### Minimum optical phonon frequency, Fermi velocity and Poisson's ratio of crystals that contain nickel

This page collects calculated values of minimum optical phonon frequency, Fermi velocity and Poisson's ratio for 10 crystals that contain nickel. All calculations were carried out in the unnamed code with r2SCAN.

| crystal | min. optical phonon at Γ (cm⁻¹) | mean Fermi velocity (×10⁵ m/s) | Poisson's ratio |
|---|---|---|---|
| NiMo3 (Cu3Au type) | 185.7 | 5.460 | 0.3619 |
| TiNiWMo (F-43m) | 146.0 | 2.746 | 0.3429 |
| AlNi2W (Heusler) | 152.4 | 4.265 | 0.3832 |
| AlNi2Mo (Heusler) | 143.2 | 3.472 | 0.3893 |
| AlNiCu2 (F-43m) | 177.5 | 8.376 | 0.3766 |
| Ni2SeS (P-6m2) | 97.3 | 3.582 | 0.4561 |
| Ni2AgSn (Heusler) | 145.2 | 6.665 | 0.3910 |
| AlNiAg2 (F-43m) | 135.6 | 8.895 | 0.4502 |
| VNi2 (Immm) | 189.3 | 3.621 | 0.3224 |
| Ni3Pd (Cu3Au type) | 163.5 | 2.946 | 0.3104 |

The Poisson's ratios range from 0.3104 for Ni3Pd to 0.4561 for Ni2SeS. The Poisson's ratios and minimum optical phonon frequencies broadly run against each other: where the Poisson's ratio is higher, the minimum optical phonon frequency is mostly lower. A case that does not fit is the comparison of NiMo3 (Poisson's ratio 0.3619, minimum optical phonon frequency 185.7 cm⁻¹) with Ni3Pd (Poisson's ratio 0.3104, minimum optical phonon frequency 163.5 cm⁻¹), where the higher Poisson's ratio is accompanied by a higher minimum optical phonon frequency.